Here are calculated values for 9 crystals of space group Cmm2, covering Poisson's ratio and Young's modulus, obtained with EAM using LAMMPS 22 Jul 2025.

```
crystal  Poisson's ratio  Young's modulus (GPa)
Co7Cu             0.3377                  176.2
TaW2Mo            0.3045                  314.5
TaAgW2            0.3250                  204.0
W3Mo5             0.2930                  353.0
Ta5W3             0.3234                  243.8
TiTaW2            0.3133                  228.6
Ta2W3Mo           0.3097                  295.4
FeCo7             0.3505                  162.7
Ni3Pd5            0.3729                  129.9
```

As a rough rule in this table, the Poisson's ratio is lower for crystals whose Young's modulus is higher, although not every pair follows it. This does not hold for Ta5W3 and TiTaW2: the Young's modulus of Ta5W3 is higher (243.8 GPa compared with 228.6 GPa), but its Poisson's ratio is higher, 0.3234 against 0.3133. The 3 crystals that contain molybdenum have a mean Young's modulus of 321.0 GPa, against 190.9 GPa for the rest.